**Table of maximum atomic spin moment, maximum zone-centre phonon frequency without LO shift and minimum optical phonon frequency for crystals that contain aluminium**

The table lists the maximum atomic spin moment, maximum zone-centre phonon frequency without LO shift and minimum optical phonon frequency of 9 crystals that contain aluminium, calculated with PBEsol in VASP 6.6.1.

| crystal | structure | max. spin moment of an atom (μB) | max. phonon at Γ, no LO shift (cm⁻¹) | min. optical phonon at Γ (cm⁻¹) |
|---|---|---|---|---|
| TiAlNiCu | P4mm | 0.2 | 306.48 | 149 |
| AlCoRu | half-Heusler | 1.5 | 315.95 | 171 |
| AlCo2Ru | Heusler | 1.5 | 323.68 | 207 |
| AlCoCuIr | F-43m | 0.9 | 333.51 | 166 |
| AlCoNiIr | Pmmm | 1.1 | 343.28 | 144 |
| MnAlCo2 | Heusler | 2.6 | 359.73 | 246 |
| CrAl3 | Cu3Au type | 2.4 | 365.53 | 229 |
| SrCeAlO4 | I4mm | 0.9 | 713.99 | 114 |
| Al2NiO4 | spinel | 1.6 | 737.86 | 175 |

Crystals with a higher minimum optical phonon frequency generally have a larger maximum atomic spin moment as well, though not without exception. Compare TiAlNiCu and SrCeAlO4: the minimum optical phonon frequency is higher for TiAlNiCu (149 cm⁻¹ as opposed to 114 cm⁻¹), yet the maximum atomic spin moment of TiAlNiCu is smaller, at 0.2 μB against 0.9 μB.